Calculated formation energy, longitudinal speed of sound, elastic constant C12 and Poisson's ratio of crystals with the cubic perovskite structure

Calculated with PBEsol in GPAW 26.7.0, the formation energy, longitudinal speed of sound, elastic constant C12 and Poisson's ratio of 8 crystals with the cubic perovskite structure are collected in the table below.

| crystal | formation energy (eV/atom) | longitudinal speed of sound (km/s) | C12 (GPa) | Poisson's ratio |
|---|---|---|---|---|
| CsMnF3 | -2.4590 | 4.69 | 50 | 0.3084 |
| SrHfO3 | -3.3718 | 6.46 | 74 | 0.2521 |
| BaVO3 | -2.7421 | 7.29 | 122 | 0.2385 |
| LiSrH3 | -0.5607 | 6.08 | 11 | 0.1037 |
| CsGaCl3 | -1.4712 | 3.88 | 25 | 0.2981 |
| KMnH3 | 0.0340 | 5.84 | 28 | 0.1864 |
| BaTiO3 | -3.1830 | 7.40 | 110 | 0.2331 |
| SrZrO3 | -3.3412 | 7.38 | 75 | 0.2567 |

In general, a higher formation energy goes with a lower elastic constant C12 in this table. An exception is BaVO3 against SrHfO3: BaVO3 has the higher formation energy of the two (-2.7421 eV/atom against -3.3718 eV/atom), yet its elastic constant C12 of 122 GPa is higher than that of SrHfO3 (74 GPa).

Of the entries, 4 contain oxygen, and their mean formation energy is -3.1595 eV/atom, compared with -1.1142 eV/atom for the remaining crystals. The highest formation energy in the table belongs to KMnH3 (0.0340 eV/atom), the lowest to SrHfO3 (-3.3718 eV/atom).